Below are change in volume per atom, density of states near the Fermi level and distance to the site's neighbours for 11 point defects in crystals that contain niobium. The values were computed with rev-vdW-DF2, using VASP.

| crystal | crystal structure | defect | change in volume (%) | DOS within 0.4 eV of the Fermi level (states/eV per atom) | mean distance to neighbours (Å) |
|---|---|---|---|---|---|
| NbWSe2S2 | P3m1 | Mo-doped, cell of 24 atoms | -0.028 | 0.39 | 2.50 |
| NbWMo2S8 | Pmm2 | Sb-doped, cell of 24 atoms | 4.425 | 0.21 | 2.59 |
| NbMoSe4 | P-6m2 | 25% Sb | 1.609 | 0.76 | 2.83 |
| NbWSe4 | P-6m2 | P-doped, cell of 24 atoms | -0.888 | 0.54 | 2.43 |
| NbPt2Se6 | P-3m1 | 12.5% Bi | 3.091 | 0.39 | 2.79 |
| NbMo3Se8 | P-6m2 | As-doped, cell of 36 atoms | -0.738 | 0.37 | 2.55 |
| NbMo3Se4S4 | Pm | 25% Sb | 3.268 | 0.27 | 2.92 |
| NbWS4 | P-6m2 | Re-doped, cell of 24 atoms | -1.407 | 0.20 | 2.41 |
| NbMoTe2Se2 | P-6m2 | Sb-doped, cell of 24 atoms | 3.627 | 0.43 | 2.79 |
| NbSbI | P-6m2 | 25% Te | 0.433 | 0.66 | 2.76 |
| YNbSe4 | P2/m | Mo-doped, cell of 24 atoms | -1.183 | 0.36 | 2.59 |

Crystals with a larger change in volume per atom mostly have a larger distance to the site's neighbours as well. One exception: Sb-doped NbWMo2S8, with change in volume per atom 4.425 %, has a distance to the site's neighbours of 2.59 Å, while NbMoSe4 with 25% Sb, with change in volume per atom 1.609 %, has 2.83 Å. So Sb-doped NbWMo2S8 has the larger change in volume per atom but its distance to the site's neighbours is smaller. Compared with Mo-doped YNbSe4, Mo-doped NbWSe2S2 too has the larger change in volume per atom (-0.028 % against -1.183 %) but a distance to the site's neighbours that is smaller (2.50 Å against 2.59 Å). NbMo3Se4S4 with 25% Sb has the largest distance to the site's neighbours in the table (2.92 Å), Re-doped NbWS4 the smallest (2.41 Å). Of the crystals listed, 4 contain tungsten. Their mean distance to the site's neighbours is 2.48 Å, against 2.75 Å for the others.